### Basal-plane product of resistivity and mean free path, lattice parameter a, density of states near the Fermi level and Drude plasma energy of crystals of the CdI2 type

The 13 crystals of the CdI2 type in the table are listed with their basal-plane product of resistivity and mean free path, lattice parameter a, density of states near the Fermi level and Drude plasma energy. These were obtained from calculations with PBEsol in the unnamed plane-wave code.

| crystal | basal-plane product of resistivity and mean free path (×10⁻¹⁶ Ω m²) | a (Å) | DOS within 0.2 eV of the Fermi level (states/eV per atom) | Drude plasma energy (eV) |
|---|---|---|---|---|
| Cu2Rh | 6.8 | 2.6062 | 0.85 | 6.6 |
| PtRu2 | 3.9 | 2.6957 | 1.02 | 8.1 |
| CuPt2 | 4.9 | 2.7143 | 0.99 | 7.5 |
| Li2F | 14.0 | 2.8594 | 0.14 | 4.4 |
| V2B | 7.2 | 2.9089 | 0.76 | 4.5 |
| Ti2O | 22.4 | 2.9533 | 0.37 | 3.6 |
| Ta2B | 7.8 | 3.1449 | 0.70 | 5.0 |
| Nb2B | 8.5 | 3.1589 | 0.67 | 4.7 |
| Sn2O | 7.6 | 3.2075 | 0.43 | 7.7 |
| Sc2C | 11.8 | 3.2876 | 0.89 | 2.8 |
| Zr2C | 14.9 | 3.2934 | 0.69 | 3.2 |
| CdSi2 | 13.7 | 3.7039 | 0.25 | 6.7 |
| AsTe2 | 7.7 | 4.1488 | 0.62 | 9.5 |

- The density of states near the Fermi level tends to fall as the basal-plane product of resistivity and mean free path rises.
- Compare Sc2C with Sn2O: the basal-plane product of resistivity and mean free path is 11.8 ×10⁻¹⁶ Ω m² and 7.6 ×10⁻¹⁶ Ω m², so Sc2C has the larger basal-plane product of resistivity and mean free path. The density of states near the Fermi level of Sc2C (0.89 states/eV per atom) is nevertheless higher than that of Sn2O (0.43 states/eV per atom).
- Along V2B 0.76 states/eV per atom, Nb2B 0.67 states/eV per atom, Ta2B 0.70 states/eV per atom, one element is replaced by the next in its group, and the density of states near the Fermi level rises at some steps and falls at others.
- The highest density of states near the Fermi level belongs to PtRu2 (1.02 states/eV per atom), the lowest density of states near the Fermi level to Li2F (0.14 states/eV per atom).